This table collects calculated lattice parameter b, volume per atom and band gap for 12 crystals of space group Pm that contain sulfur, obtained with PBE as implemented in CP2K. No calculation is needed for the mean atomic mass, which is determined by the formula.

| crystal | b (Å) | volume per atom (Å³) | band gap (eV) | mean atomic mass (u) |
|---|---|---|---|---|
| TiMoS5 | 4.5661 | 23.23 | 0.00 | 43 |
| K2Y2S3O | 3.9030 | 24.38 | 2.36 | 46 |
| TiNb2MoS8 | 3.3376 | 19.23 | 0.00 | 49 |
| Rb2Y2S3O | 3.9349 | 25.81 | 2.30 | 58 |
| Zr3HfS8 | 3.8056 | 20.57 | 1.13 | 59 |
| Zn2Cd2TeS3 | 4.1605 | 25.38 | 0.59 | 72 |
| Ge2TeS | 4.0130 | 26.19 | 0.18 | 76 |
| ReMo3Sb2S4 | 3.1887 | 19.65 | 0.00 | 85 |
| Sn2TeS | 4.3431 | 31.20 | 0.42 | 99 |
| Re3MoSb2S4 | 3.1726 | 19.07 | 0.00 | 103 |
| Cd2Hg2Se3S | 4.3629 | 29.44 | 0.00 | 112 |
| Pb2TeS | 4.4394 | 33.11 | 0.51 | 144 |

There is a tendency for the volume per atom to be larger where the lattice parameter b is larger. One case against the tendency: TiMoS5, with a larger lattice parameter b than Ge2TeS (4.5661 Å against 4.0130 Å), has a volume per atom of 23.23 Å³, which is smaller than the 26.19 Å³ of Ge2TeS.

For Ge2TeS 4.0130 Å, Sn2TeS 4.3431 Å, Pb2TeS 4.4394 Å, which differ only in one element taken down a group, the lattice parameter b grows at each step. Taking only the 4 crystals that contain molybdenum, the mean lattice parameter b comes to 3.5663 Å. The remaining crystals give 4.1203 Å. As calculated with PBE, volumes are usually slightly above measured values, so the densities are slightly low.